Listed below are the volume per atom, refractive index and maximum zone-centre phonon frequency without LO shift of 6 crystals of two elements. All values were calculated with PBEsol in Quantum ESPRESSO.

\begin{tabular}{lrrrr}
\hline
crystal & structure & volume per atom (Å³) & long-wavelength refractive index & max. phonon at Γ, no LO shift (cm⁻¹) \\
\hline
BAs & zinc blende & 13.65 & 3.14 & 692.8 \\
TlCl & CsCl type & 26.61 & 2.43 & 56.3 \\
Sb2O3 & Pccn & 16.46 & 2.37 & 653.9 \\
PbF2 & Pnma & 15.73 & 1.92 & 349.6 \\
CO2 & P3\_221 & 7.16 & 1.86 & 1174.8 \\
SrCl2 & Pnnm & 32.51 & 1.63 & 230.2 \\
\hline
\end{tabular}

- Among these crystals, SrCl2 has the largest volume per atom, at 32.51 Å³, and CO2 the smallest volume per atom, at 7.16 Å³.
- In general, the maximum zone-centre phonon frequency without LO shift is lower for crystals whose volume per atom is larger.
- One exception is Sb2O3, whose volume per atom (16.46 Å³) is larger than that of PbF2 (15.73 Å³) while its maximum zone-centre phonon frequency without LO shift (653.9 cm⁻¹) is higher than that of PbF2 (349.6 cm⁻¹).